Here are 11 crystals with the half-Heusler structure with their formation energy and band gap. The values come from r2SCAN calculations run in GPAW. Mean atomic mass is listed for reference. It follows from the formula.

\begin{tabular}{lrrr}
\hline
crystal & formation energy (eV/atom) & mean atomic mass (u) & band gap (eV) \\
\hline
LiAlSi & -0.254 & 20.7 & 0.33 \\
TiAlCo & 0.519 & 44.6 & 0.00 \\
MgScGa & -0.350 & 46.3 & 0.15 \\
NaAgO & -0.599 & 49.0 & 0.00 \\
AlCoCu & 0.288 & 49.8 & 0.00 \\
ZrSeO & -1.678 & 62.1 & 1.26 \\
AlCoRu & 0.126 & 62.3 & 0.00 \\
AlCuRu & 0.193 & 63.9 & 0.00 \\
ZnAgP & 0.008 & 68.1 & 0.00 \\
TiCoBi & -0.301 & 105.3 & 1.03 \\
InAgAu & -0.118 & 139.9 & 0.00 \\
\hline
\end{tabular}

The formation energy runs from -1.678 eV/atom for ZrSeO up to 0.519 eV/atom for TiAlCo. As a rule, though with exceptions, the formation energy is lower where the band gap is larger. LiAlSi and NaAgO go against this. LiAlSi has the larger band gap of the two (0.33 eV against 0.00 eV), yet its formation energy is higher: -0.254 eV/atom against -0.599 eV/atom. The 5 crystals that contain aluminium have a mean formation energy of 0.174 eV/atom, the others one of -0.506 eV/atom.